For each of 18 point defects in crystals that contain nickel, the maximum atomic spin moment, change in volume per atom and density of states near the Fermi level given in the table were obtained from r2SCAN calculations carried out with the unnamed code.

| crystal | crystal structure | defect | max. spin moment of an atom (μB) | change in volume (%) | DOS within 0.4 eV of the Fermi level (states/eV per atom) |
|---|---|---|---|---|---|
| InNi3 | Cu3Au type | Al-doped, cell of 32 atoms | 0.376 | -1.61 | 0.7 |
| MnFeNi5Pt | Pmm2 | Cu-doped, cell of 32 atoms | 3.651 | -1.21 | 0.5 |
| FeNi | C2 | 5.56% Co | 3.017 | -0.23 | 0.7 |
| LaNiO3 | R-3c | H-doped, cell of 40 atoms | 1.225 | -0.15 | 0.1 |
| ZrNi2Si2 | I4/mmm | Co-doped, cell of 25 atoms | 1.134 | 0.00 | 0.5 |
| Ni4PdPt2 | R3m | 6.25% Al | 1.062 | 0.18 | 0.8 |
| InNi | CsCl type | 6.25% Co | 1.464 | 0.20 | 0.5 |
| NiGe | Pnma | 25% Fe | 1.628 | 0.29 | 0.3 |
| Ni8Ge | I4/mmm | Cu-doped, cell of 27 atoms | 0.594 | 0.32 | 1.0 |
| MnNi3 | Cu3Au type | Cu-doped, cell of 32 atoms | 3.635 | 0.39 | 0.6 |
| Ni3Pt | Cu3Au type | 25% Ag | 0.852 | 0.44 | 1.1 |
| NiPt3 | Cu3Au type | Ru-doped, cell of 32 atoms | 1.650 | 0.66 | 1.1 |
| FeNi3 | Cu3Au type | Ga-doped, cell of 32 atoms | 3.214 | 0.87 | 0.6 |
| Al4CoNi3 | P4/mmm | Au-doped, cell of 64 atoms | 1.244 | 1.25 | 0.4 |
| Fe6Co6NiPt | P4mm | 8.33% Ru | 3.113 | 1.25 | 0.6 |
| FeNiPt2 | P4/mmm | Au-doped, cell of 32 atoms | 3.518 | 1.71 | 0.7 |
| Ni3O8 | R-3 | S-doped, cell of 33 atoms | 1.396 | 3.70 | 0.3 |
| Al2NiO4 | spinel | Sb-doped, cell of 28 atoms | 1.452 | 5.12 | 0.2 |

Within this set, the change in volume per atom offers no reliable guide to the maximum atomic spin moment. The mean maximum atomic spin moment is 3.303 μB for the 5 entries that contain iron and 1.362 μB for all other entries. With a maximum atomic spin moment of 3.651 μB, Cu-doped MnFeNi5Pt stands at the top of the set. Al-doped InNi3 stands at the bottom, with 0.376 μB.